Each of the 9 crystals that contain indium in the table was calculated with PBE using VASP 6.6.1, and the columns give their volume per atom and Fermi velocity.

\begin{tabular}{lrrr}
\hline
crystal & structure & volume per atom (Å³) & mean Fermi velocity (×10⁵ m/s) \\
\hline
In2CuAu & P-3m1 & 21.32 & 9.592 \\
InBi & NiAs type & 31.89 & 7.675 \\
InAg3 & P-6m2 & 19.52 & 11.284 \\
In2Tl & P6/mmm & 29.08 & 10.023 \\
LiInBiCl & P-6m2 & 34.16 & 3.230 \\
InSi & I-4m2 & 21.63 & 10.050 \\
InPbTe2 & R-3m & 33.19 & 6.046 \\
In2AsP & R-3m & 22.51 & 6.649 \\
InNiCu2 & F-43m & 13.93 & 8.066 \\
\hline
\end{tabular}

Of the crystals listed, LiInBiCl has the largest volume per atom, 34.16 Å³, and InNiCu2 the smallest, 13.93 Å³. Crystals with a larger volume per atom tend to have a lower Fermi velocity, although the trend is not without exceptions. An exception is found in InSi and InNiCu2, where the crystal with the larger volume per atom, InSi (21.63 Å³ against 13.93 Å³), has the higher Fermi velocity, 10.050 ×10⁵ m/s against 8.066 ×10⁵ m/s.